The table below gives the ionisation energy and band gap of 9 films that contain lithium. All values were calculated with PBEsol in the unnamed plane-wave code.

| crystal | crystal structure | film | ionisation energy (eV) | band gap (eV) |
|---|---|---|---|---|
| LiNbO3(11-20) | R3c | 10.3 Å | 6.981 | 3.1 |
| LiBr(001) | rock salt | 16.2 Å | 6.569 | 4.9 |
| LiTaO3(11-20) | R3c | 5.1 Å | 6.350 | 3.9 |
| Li2HCl(10-10) | R-3m | 4.8 Å | 5.604 | 3.5 |
| LiInO2(100) | I4_1/amd | 10.8 Å | 5.533 | 1.9 |
| Na5LiC6(010) | Imm2 | 18.2 Å | 4.692 | 3.2 |
| Li2O(311) | antifluorite | 13.8 Å | 4.216 | 2.8 |
| LiH(110) | rock salt | 7.0 Å | 4.065 | 2.7 |
| LiCuS(101) | P4_2/mmc | 9.5 Å | 3.490 | 0.8 |

The band gap ranges from 0.8 eV for LiCuS(101) to 4.9 eV for LiBr(001). If one sorts the crystals by ionisation energy, the band gap mostly increases along with it: a higher ionisation energy tends to come with a larger band gap. The tendency does not hold for LiNbO3(11-20) and LiTaO3(11-20). With 6.981 eV against 6.350 eV, LiNbO3(11-20) has the higher ionisation energy, but with 3.1 eV against 3.9 eV, its band gap is smaller.